Densities of states near the Fermi level for a set of crystals that contain titanium

The densities of states near the Fermi level of 8 crystals that contain titanium were obtained from PBE+U calculations run in VASP, and the results are tabulated here. The column of mean atomic mass was derived from the formulas alone.

| crystal | structure | DOS within 0.2 eV of the Fermi level (states/eV per atom) | mean atomic mass (u) |
|---|---|---|---|
| Ca2TiTaO6 | P4/mmm | 0.2 | 40.5 |
| Sr2TiTaO6 | P4/mmm | 0.2 | 50.0 |
| Ba2TiTaO6 | P4/mmm | 0.2 | 59.9 |
| TiTaPb2O6 | P4/mmm | 0.3 | 73.9 |
| Ti4TeS3 | P-6m2 | 0.6 | 51.9 |
| Ti4TeSe3 | P-6m2 | 0.6 | 69.5 |
| TiWO4 | Cmmm | 0.7 | 49.3 |
| Ti4TeO3 | P-6m2 | 1.0 | 45.9 |

A mean density of states near the Fermi level of 0.2 states/eV per atom was found for the 4 crystals that contain tantalum, compared with 0.7 states/eV per atom for the remaining ones. In this set of crystals, the density of states near the Fermi level gave no clear indication of the mean atomic mass.